We calculated the mean nearest-neighbour distances of 10 crystals of space group R-3m with PET-OMat-S, using UPET. The results are listed below. The column for mean atomic mass comes from the formula, not from the calculations.

```
crystal     mean nearest-neighbour distance (Å)  mean atomic mass (u)
AgAu4                                      2.92                   179
CrPtO2                                     2.01                    70
Fe4Rh                                      2.47                    65
CoNiSi4                                    2.31                    38
FeNiO2                                     2.14                    37
NaYbTe2                                    3.11                   113
Y2AlAg5                                    2.93                    93
CoPtSi4                                    2.34                    61
CoPdSi4                                    2.34                    46
La2CdAu4Ge                                 2.96                   156
```

Of all entries, NaYbTe2 has the largest mean nearest-neighbour distance (3.11 Å) and CrPtO2 the smallest mean nearest-neighbour distance (2.01 Å). There is a tendency for the mean atomic mass to be higher when the mean nearest-neighbour distance is larger. CoPdSi4 and CrPtO2 run counter to this tendency. The mean nearest-neighbour distance of CoPdSi4 (2.34 Å) exceeds that of CrPtO2 (2.01 Å), whereas the mean atomic mass of CoPdSi4 (46 u) is lower than that of CrPtO2 (70 u). The same happens with NaYbTe2 and AgAu4: NaYbTe2 has the larger mean nearest-neighbour distance, 3.11 Å versus 2.92 Å, while its mean atomic mass, 113 u, is lower than that of AgAu4, 179 u. AgAu4 and Y2AlAg5 share almost the same mean nearest-neighbour distance (2.92 Å and 2.93 Å). The mean atomic mass still differs clearly, 179 u for AgAu4 against 93 u for Y2AlAg5.